The formation energy and volume per atom in this table belong to 11 crystals of four elements and result from calculations with MACE-MPA-0+D3(BJ) in MACE 0.3.16. The column with the mean atomic mass follows from the formula and does not depend on the calculations. Not every crystal here is known to exist. Calculations of this kind do not show which ones can be made.

```
crystal             formation energy (eV/atom)  mean atomic mass (u)  volume per atom (Å³)
Cs2BaPbI6 (P4/mmm)                      -1.599                137.18                 55.02
BiSb3Te4Se2 (Pm)                        -0.241                124.26                 30.48
Al3Ga3SbAs5 (Cm)                        -0.312                 65.54                 23.66
Ce2SnPbO6 (R3)                          -2.607                 70.21                 16.62
KLaSn2O6 (P4/mmm)                       -2.392                 51.14                 13.57
Sc2AlBiO6 (P-6m2)                       -2.765                 42.19                 12.98
ScAlBi2O6 (R3m)                         -2.442                 58.59                 12.94
Zn4SiGeO8 (I-4)                         -1.962                 35.02                 11.99
Zn2Al2CdO6 (R3m)                        -2.140                 35.74                 11.27
NaLiN2O6 (R-3)                          -1.193                 15.39                 11.20
CaTiAl2O6 (R32)                         -3.099                 23.79                  9.66
```

You can see a tendency for the volume per atom to be larger where the mean atomic mass is higher. The tendency breaks for Ce2SnPbO6 and Al3Ga3SbAs5. With 70.21 u against 65.54 u, the mean atomic mass of Ce2SnPbO6 is higher, yet its volume per atom (16.62 Å³) is smaller than that of Al3Ga3SbAs5 (23.66 Å³).